### Table: mean nearest-neighbour distance and band gap of crystals that contain magnesium

The table lists mean nearest-neighbour distance and band gap for 9 crystals that contain magnesium, calculated with LDA in VASP.

```
crystal    structure  mean nearest-neighbour distance (Å)  band gap (eV)
MgIn       CsCl type                                 3.05           0.00
Mg3Hf3Tl2       Amm2                                 2.95           0.00
Mg4Bi2Se      P4/mmm                                 2.85           0.00
MgTi            R-3m                                 2.84           0.00
MgCdS2          P3m1                                 2.45           1.87
MgCo2S4       spinel                                 2.25           0.58
MgZnO2          Imma                                 2.09           1.99
MgZn4CdO6         R3                                 1.96           0.91
CaMg3O8          R-3                                 1.68           3.14
```

Where the band gap is larger, the mean nearest-neighbour distance is smaller in most cases. MgCdS2 and MgCo2S4 run against this: MgCdS2 has the larger band gap (1.87 eV against 0.58 eV), yet its mean nearest-neighbour distance is larger, 2.45 Å against 2.25 Å. Of the entries, 3 contain oxygen. Their band gap averages 2.01 eV, that of the others 0.41 eV.